## How point defects in crystals that contain bismuth differ in gap between filled and empty levels and maximum atomic spin moment

Calculations with HSE06@PBE in GPAW give the gap between filled and empty levels and maximum atomic spin moment of 6 point defects in crystals that contain bismuth, collected in the table below. Before these calculations, the crystal structures had been relaxed with r2SCAN+D3(BJ).

| crystal | crystal structure | defect | gap between filled and empty levels (eV) | max. spin moment of an atom (μB) |
|---|---|---|---|---|
| BiSBr | Pnma | S-on-Br antisite, cell of 24 atoms | 1.104 | 0.4 |
| BiBr3 | C2/m | Sn-doped, cell of 32 atoms | 0.753 | 0.2 |
| BiSeI | Pnma | Te-doped, cell of 24 atoms | 0.685 | 0.3 |
| Hg3Bi2S2Cl8 | C2/m | 16.7% Pb | 0.652 | 0.2 |
| BiSCl | Pnma | 12.5% Sb | 0.565 | 0.2 |
| BiSI | Pnma | Bi vacancy, cell of 23 atoms | 0.499 | 0.1 |

The S-on-Br antisite in BiSBr tops the list for maximum atomic spin moment with 0.4 μB, while the Bi vacancy in BiSI comes last with 0.1 μB. By and large, the larger the gap between filled and empty levels, the larger the maximum atomic spin moment. The tendency has exceptions, among them Sn-doped BiBr3 and Te-doped BiSeI. Although the gap between filled and empty levels of Sn-doped BiBr3 is larger, at 0.753 eV against 0.685 eV, its maximum atomic spin moment is smaller: 0.2 μB against 0.3 μB.